**Densities of states near the Fermi level computed for a set of crystals of four elements**

This table gives computed densities of states near the Fermi level for 7 crystals of four elements. The calculations used PW91 as implemented in VASP 6.6.1. Structural relaxation preceded these calculations and used LDA. Unlike the other columns, the mean atomic mass comes from the formula.

| crystal | structure | mean atomic mass (u) | DOS within 0.2 eV of the Fermi level (states/eV per atom) |
|---|---|---|---|
| In2AgAuPt4 | P4/mmm | 164.35 | 0.19 |
| ZnIn2AgPt4 | P4/mmm | 147.90 | 0.22 |
| In2CuAgPt4 | P4/mmm | 147.67 | 0.24 |
| LiIn2AgPt4 | P4/mmm | 140.60 | 0.27 |
| Zr3Hf3C2N2 | Pm | 86.12 | 0.60 |
| SrMgScCd | P4mm | 67.32 | 0.94 |
| MnRh3B2C2 | P-6m2 | 51.16 | 0.29 |

In most cases, the crystals with a higher mean atomic mass have a lower density of states near the Fermi level. The trend does not hold for Zr3Hf3C2N2 and MnRh3B2C2. Zr3Hf3C2N2 has a mean atomic mass of 86.12 u, which is higher than the 51.16 u of MnRh3B2C2. Its density of states near the Fermi level of 0.60 states/eV per atom is still higher than the 0.29 states/eV per atom of MnRh3B2C2. The density of states near the Fermi level reaches its maximum of 0.94 states/eV per atom for SrMgScCd. Its minimum, 0.19 states/eV per atom, belongs to In2AgAuPt4.